# Calculated formation energy and mean nearest-neighbour distance for crystals that contain tungsten

For 10 crystals that contain tungsten, formation energy and mean nearest-neighbour distance were calculated with PBE in VASP. The table sums up what came out. The mean atomic mass column is worked out from the formula and is not an output of the calculations.

```
crystal   structure  formation energy (eV/atom)  mean nearest-neighbour distance (Å)  mean atomic mass (u)
Na7W           Pm-3                        0.84                                3.042                  43.1
Al3W2          Fmmm                        0.04                                2.694                  89.7
TaNbW12        Cmmm                       −0.04                                2.758                 177.1
Nb2WMo3        P3m1                       −0.08                                2.769                 109.6
ZrW5N6         C2/m                       −0.20                                2.096                  91.2
VWB4          P-6m2                       −0.50                                1.906                  46.3
TiTa4WC6       P3m1                       −0.56                                2.213                  85.6
Ta7WCN5        Amm2                       −0.75                                2.173                 109.5
WMoO6         Fm-3m                       −1.99                                1.907                  47.0
NbWO5          Pmmm                       −2.37                                1.927                  51.0
```

Na7W comes out on top for formation energy with 0.84 eV/atom, while NbWO5 sits at the bottom with −2.37 eV/atom. In most cases a higher formation energy goes along with a larger mean nearest-neighbour distance. The trend breaks for Al3W2 and Nb2WMo3. With 0.04 eV/atom against −0.08 eV/atom, the formation energy of Al3W2 is higher, while its mean nearest-neighbour distance of 2.694 Å is smaller than the 2.769 Å of Nb2WMo3.